Crystals that contain arsenic: mean nearest-neighbour distance and minimum direct gap

Here you find calculated mean nearest-neighbour distance and minimum direct gap for 11 crystals that contain arsenic. The method is vdW-DF-cx, and the program is SIESTA.

| crystal | structure | mean nearest-neighbour distance (Å) | minimum direct gap (eV) |
|---|---|---|---|
| LiAsO3 | R-3 | 1.89 | 3.23 |
| BaCdAsF | P4/nmm | 2.72 | 1.02 |
| CdSiAs2 | I-42d | 2.46 | 0.50 |
| GeBi2As2I2 | R-3m | 3.00 | 0.21 |
| Ga6AsP5 | R3 | 2.39 | 1.18 |
| MgBe2As2 | P-3m1 | 2.40 | 2.61 |
| Mg4CdHgAs4 | Pm | 2.73 | 0.22 |
| Cu3AsS3 | R3c | 2.27 | 1.15 |
| Al8Sb3As5 | Cm | 2.52 | 0.82 |
| GaAlAs2 | Cm | 2.48 | 0.91 |
| AlGa2As2P | Cm | 2.42 | 1.17 |

The mean nearest-neighbour distance spans from 1.89 Å for LiAsO3 to 3.00 Å for GeBi2As2I2. Crystals with a larger mean nearest-neighbour distance tend to have a smaller minimum direct gap. Take BaCdAsF and CdSiAs2. The mean nearest-neighbour distance of BaCdAsF is larger (2.72 Å vs. 2.46 Å), but its minimum direct gap is larger (1.02 eV vs. 0.50 eV). This goes against the trend. There is a further exception. MgBe2As2 has a larger mean nearest-neighbour distance than Cu3AsS3, 2.40 Å against 2.27 Å. Its minimum direct gap, however, is larger. The values are 2.61 eV for MgBe2As2 and 1.15 eV for Cu3AsS3.